Crystals that contain vanadium: Fermi velocity and density of states near the Fermi level

For 12 crystals that contain vanadium, the table gives Fermi velocity and density of states near the Fermi level as calculated with LDA in GPAW. All structures come from an earlier relaxation with PBE, a different method. Unlike the other columns, the mean atomic mass comes from the formula, not from the calculations.

| crystal | structure | mean Fermi velocity (×10⁵ m/s) | DOS within 0.2 eV of the Fermi level (states/eV per atom) | mean atomic mass (u) |
|---|---|---|---|---|
| VPt2 | Immm | 4.4 | 0.7 | 147.03 |
| TaVC2 | R-3m | 4.8 | 0.4 | 63.98 |
| TaVB2 | R-3m | 4.5 | 0.3 | 63.38 |
| TaVC2 | P4/mmm | 5.1 | 0.5 | 63.98 |
| VC | rock salt | 4.6 | 0.6 | 31.48 |
| TiV | Cmmm | 3.0 | 2.1 | 49.40 |
| VNiSi | half-Heusler | 1.3 | 1.4 | 45.91 |
| VS | NiAs type | 3.4 | 0.8 | 41.50 |
| VNi2 | I4/mmm | 2.3 | 0.8 | 56.11 |
| VGe2B | R3m | 2.2 | 0.9 | 51.75 |
| TiV | R-3m | 3.3 | 1.8 | 49.40 |
| VP | NiAs type | 2.3 | 0.7 | 40.96 |

TaVC2 (P4/mmm) shows the highest Fermi velocity here (5.1 ×10⁵ m/s), VNiSi the lowest (1.3 ×10⁵ m/s). A tendency is clear: where the density of states near the Fermi level is higher, the Fermi velocity is mostly lower. Compare TiV (Cmmm) with VGe2B: TiV (Cmmm) has the higher density of states near the Fermi level, 2.1 states/eV per atom against 0.9 states/eV per atom, and still its Fermi velocity (3.0 ×10⁵ m/s) is higher than that of VGe2B (2.2 ×10⁵ m/s). On average, the Fermi velocity is 4.8 ×10⁵ m/s for the 3 crystals that contain carbon and 3.0 ×10⁵ m/s for the others.